# Calculated minimum direct gap and effective electron mass of crystals that contain germanium

This table covers 7 crystals that contain germanium. Their minimum direct gap and effective electron mass were obtained from calculations with r2SCAN+rVV10 in VASP 6.6.1.

| crystal | structure | minimum direct gap (eV) | electron mass (mₑ) |
|---|---|---|---|
| GeSnSb4Te8 | C2/m | 0.4 | 0.095 |
| Ge2BiSb3Te8 | Pm | 0.3 | 0.178 |
| Ge4Te3Se | Pmc2_1 | 0.6 | 0.204 |
| GeBi3SbS7 | P3m1 | 0.8 | 0.253 |
| ScGe2BiTe5 | P3m1 | 0.7 | 0.266 |
| GeH4 | P2_12_12_1 | 6.3 | 0.489 |
| MgHfGe2O5 | P3m1 | 1.4 | 0.666 |

Of all entries, the largest minimum direct gap belongs to GeH4 (6.3 eV) and the smallest minimum direct gap to Ge2BiSb3Te8 (0.3 eV). The minimum direct gap and the effective electron mass tend to rise together in this table. GeSnSb4Te8 has a larger minimum direct gap than Ge2BiSb3Te8 (0.4 eV against 0.3 eV), yet its effective electron mass is smaller, at 0.095 mₑ against 0.178 mₑ. Of the entries, 4 contain tellurium. Their minimum direct gap averages 0.5 eV, against 2.8 eV for the others.